# Calculated band gaps for crystals of space group R3m

Here are 17 crystals of space group R3m with their band gaps. These values come from r2SCAN+D3(BJ) calculations run in GPAW 26.7.0. The crystal structures were relaxed beforehand with r2SCAN, not with the method used for these values. Unlike the other columns, the mean atomic mass is simply worked out from the formula.

```
crystal	band gap (eV)	mean atomic mass (u)
RbClO3	5.7	33.78
Al2AsP	1.7	39.96
KIO3	2.9	42.80
K4ZnAsP	1.2	46.81
ZnAlAsS	1.8	49.84
CsRbLiInCl6	4.0	55.28
Ga2AsP	1.5	61.34
CsIO3	3.4	61.56
AlCuSe2	0.0	62.12
Al2SbAs	0.9	62.66
RbSe3Cl	1.1	71.57
In2AsP	0.5	83.88
Sn2AsP	0.9	85.83
AlAuSe2	0.0	95.47
ZnInAsTe	0.6	95.68
ZnInBiTe	0.0	129.19
MgSnBi2	0.0	140.24
```

There is a general tendency for the band gap to be smaller when the mean atomic mass is higher, but it is a tendency, not a strict rule. CsRbLiInCl6 and Al2AsP go against the trend. The mean atomic mass is higher for CsRbLiInCl6 (55.28 u versus 39.96 u), but the band gap of CsRbLiInCl6 (4.0 eV) is larger than that of Al2AsP (1.7 eV). Although CsIO3 and AlCuSe2 nearly match in mean atomic mass (61.56 u, 62.12 u), their band gap values of 3.4 eV and 0.0 eV are clearly apart. If you take the 3 entries that contain oxygen, their band gap averages 4.0 eV. For the others the average is 1.0 eV.